## The formation energy and density of crystals that contain silicon

Each of the 14 crystals that contain silicon in the table has its formation energy and density from a calculation with PBE, run in the unnamed code.

```
crystal,structure,formation energy (eV/atom),density (g/cm³)
FeCoSi4,Fd-3m,-0.37,4.86
VPtRu3Si5,P4mm,-0.45,8.76
YScSi,I4/mmm,-0.67,3.92
Ba3Al2Si2,Immm,-0.38,3.93
TaSi2,P6_222,-0.48,8.95
Si3GeSn4O16,Imm2,-1.86,5.85
Si5Sn,Amm2,0.10,3.17
ZrTaIr2Si2,Pmn2_1,-0.96,12.70
Si8GeSnC2,Cm,0.33,3.42
MgZnSi4O10,Amm2,-2.37,3.82
Ni4PtSi10,Immm,-0.36,5.59
WSiC2,P-4m2,0.42,8.20
TiCo2Mo2Si3,Cmcm,-0.57,6.93
Ru4SiGe3,R3,-0.34,9.44
```

For these crystals, the formation energy and the density appear unrelated. Among the 3 crystals that contain tin, the mean density is 4.15 g/cm³. The other crystals give a mean of 7.01 g/cm³. ZrTaIr2Si2 has the highest density in the table, 12.70 g/cm³, and Si5Sn has the lowest, at 3.17 g/cm³.